### Crystals that contain lanthanum: calculated volume per atom and shear modulus

For 9 crystals that contain lanthanum, the volume per atom and shear modulus were calculated with MACE-MPA-0, using MACE. The results are given in the following table.

| crystal | volume per atom (Å³) | shear modulus (GPa) |
|---|---|---|
| LaIn6 (P4/nbm) | 27.90 | 12.2 |
| LaAuSe2 (Pnnm) | 28.85 | 13.2 |
| AcLa (P4/mmm) | 41.06 | 16.8 |
| La2Ag3Pt3 (Amm2) | 21.56 | 21.9 |
| La4Mn3RuSi4 (Pmm2) | 21.19 | 25.3 |
| La5YO9 (P3m1) | 16.09 | 28.0 |
| LaGd3O6 (Pm) | 15.01 | 36.3 |
| La2LuTaO7 (Cmmm) | 14.72 | 69.8 |
| La2Sc8AlInN12 (C2/m) | 12.56 | 99.4 |

The highest shear modulus in the table was found for La2Sc8AlInN12 (99.4 GPa), the lowest for LaIn6 (12.2 GPa). Crystals with a higher shear modulus generally had a smaller volume per atom. An exception to this tendency was AcLa: its shear modulus was higher than that of LaIn6 (16.8 GPa against 12.2 GPa), yet its volume per atom was larger (41.06 Å³ against 27.90 Å³).